Computed density and volume per atom of selected crystals that contain barium

In the table, calculated values of the density and volume per atom are given for 12 crystals that contain barium. The calculations were performed with the chgnet package at the CHGNet 0.3.0 level. The column for the mean atomic mass is given by the formula and does not depend on the calculations.

| crystal | mean atomic mass (u) | density (g/cm³) | volume per atom (Å³) |
|---|---|---|---|
| BaPd5 (P6/mmm) | 111.57 | 9.2 | 20.096 |
| BaCu2As2 (I4/mmm) | 82.85 | 6.6 | 20.787 |
| BaSn2PbO6 (Pmm2) | 67.79 | 7.8 | 14.502 |
| Ba2HfTiO6 (Fm-3m) | 59.70 | 7.1 | 13.965 |
| Ba4FeNiO8 (Pc) | 56.56 | 5.3 | 17.651 |
| BaSrCuO3 (Imm2) | 56.08 | 5.7 | 16.276 |
| BaSrHfTiO6 (F-43m) | 54.73 | 6.7 | 13.597 |
| Ba3Ti2SnO9 (P4/mmm) | 51.36 | 6.2 | 13.675 |
| BaNaTiBiO6 (F-43m) | 51.32 | 6.2 | 13.802 |
| BaCaF4 (R-3m) | 42.23 | 4.1 | 17.261 |
| BaSrTi2O6 (Fm-3m) | 41.67 | 5.4 | 12.703 |
| BaSrTi2O6 (Pm) | 41.67 | 5.3 | 12.969 |

The density and the mean atomic mass are found to rise together in most cases. Not every pair fits. For BaNaTiBiO6 the density is 6.2 g/cm³ and the mean atomic mass is 51.32 u. For Ba4FeNiO8 they are 5.3 g/cm³ and 56.56 u. The mean atomic mass of BaNaTiBiO6 is lower, although its density is higher. The lower density of Ba4FeNiO8 compared with BaNaTiBiO6 is obtained despite its heavier atoms. The reason is the volume per atom, which is 17.651 Å³ for Ba4FeNiO8 and 13.802 Å³ for BaNaTiBiO6. Density being mean atomic mass over volume per atom, the difference in volume decides the result. The density of BaCu2As2, 6.6 g/cm³, is close to that of BaSrHfTiO6, 6.7 g/cm³. The mean atomic mass, however, is 82.85 u for BaCu2As2 and 54.73 u for BaSrHfTiO6.